Calculated band gaps of crystals of space group Cmc2_1

This table gives the band gaps of 8 crystals of space group Cmc2_1, as obtained from WC calculations carried out in Quantum ESPRESSO. The geometries entering these calculations come from a prior relaxation with PBEsol. No calculation is needed for the mean atomic mass, which follows from the formula.

```
crystal      band gap (eV)  mean atomic mass (u)
YInPb2Se5             1.24                   113
Li2AgI3               2.99                    84
Ba2PbBi2              0.16                   180
Ba2PbSb2              0.17                   145
Ba2PbAs2              0.20                   126
Ba2PbP2               0.26                   109
BaMo2Se2O11           2.44                    41
RbNaS3                1.19                    41
```

In most cases, a higher mean atomic mass goes together with a smaller band gap. A comparison of Li2AgI3 with RbNaS3 runs against this tendency: Li2AgI3 has a higher mean atomic mass (84 u against 41 u), and yet its band gap, 2.99 eV, is larger than the 1.19 eV of RbNaS3. Consider Ba2PbP2 0.26 eV, Ba2PbAs2 0.20 eV, Ba2PbSb2 0.17 eV, Ba2PbBi2 0.16 eV. Here one element is exchanged for the one below it in the same group, and each exchange lowers the band gap. The mean band gap is 0.41 eV for the 5 crystals that contain lead and 2.21 eV for all other entries.